We calculated the electron affinity, ionisation energy and minimum direct gap of 18 films that contain aluminium with LAK, using VASP 6.6.1, and collected the results in the table below. The crystal structures had been relaxed with PBE before these calculations.

\begin{tabular}{lrrrrr}
\hline
crystal & crystal structure & film & electron affinity (eV) & ionisation energy (eV) & minimum direct gap (eV) \\
\hline
AlPO4(001) & P2\_1 & 13.5 Å & 3.3 & 8.3 & 5.0 \\
LiAlO2(001) & P4\_12\_12 & 4.7 Å & 2.4 & 6.4 & 4.0 \\
GaAlP2(11-20) & R3m & 3.9 Å & 3.6 & 6.2 & 2.7 \\
GaAlN2(11-20) & P3m1 & 9.5 Å & 3.3 & 6.1 & 2.8 \\
AlN(11-20) & wurtzite & 11.0 Å & 2.6 & 6.1 & 3.5 \\
Al2InP3(010) & – & 12 Å, P at the surface & 4.2 & 6.0 & 2.2 \\
Al4InAs2P3(11-20) & R3m & 8.0 Å & 4.0 & 5.9 & 2.1 \\
AlGaInP3(010) & Cm & 6.0 Å & 4.7 & 5.8 & 1.3 \\
AlB2N3(100) & Imm2 & 6.8 Å & 3.0 & 5.8 & 3.0 \\
Al2GaAs2P(100) & Imm2 & 8.0 Å & 4.0 & 5.7 & 2.0 \\
AlAs(110) & zinc blende & 12.2 Å & 4.1 & 5.7 & 2.2 \\
AlInAs2(11-20) & R3m & 8.4 Å & 3.8 & 5.5 & 1.8 \\
Al2PN(11-20) & P3m1 & 8.7 Å & 3.6 & 5.4 & 1.8 \\
AlBAs2(11-20) & – & 9 Å, As at the surface & 4.4 & 5.2 & 1.2 \\
Al2SbAs(11-20) & R3m & 10.6 Å & 4.2 & 5.2 & 1.5 \\
AlBN2(010) & Cm & 8.2 Å & 2.6 & 5.0 & 2.5 \\
Al2BiAs(11-20) & P3m1 & 8.6 Å & 3.5 & 4.8 & 1.5 \\
Sc2AlN3(001) & Immm & 9.2 Å & 2.4 & 3.6 & 1.2 \\
\hline
\end{tabular}

The ionisation energy ranged from 3.6 eV for Sc2AlN3(001) to 8.3 eV for AlPO4(001). The minimum direct gap tended to rise with the ionisation energy. Against this tendency, the ionisation energy of AlGaInP3(010) (5.8 eV) exceeded that of AlBN2(010) (5.0 eV), while the minimum direct gap of AlGaInP3(010), at 1.3 eV, was smaller than that of AlBN2(010), at 2.5 eV.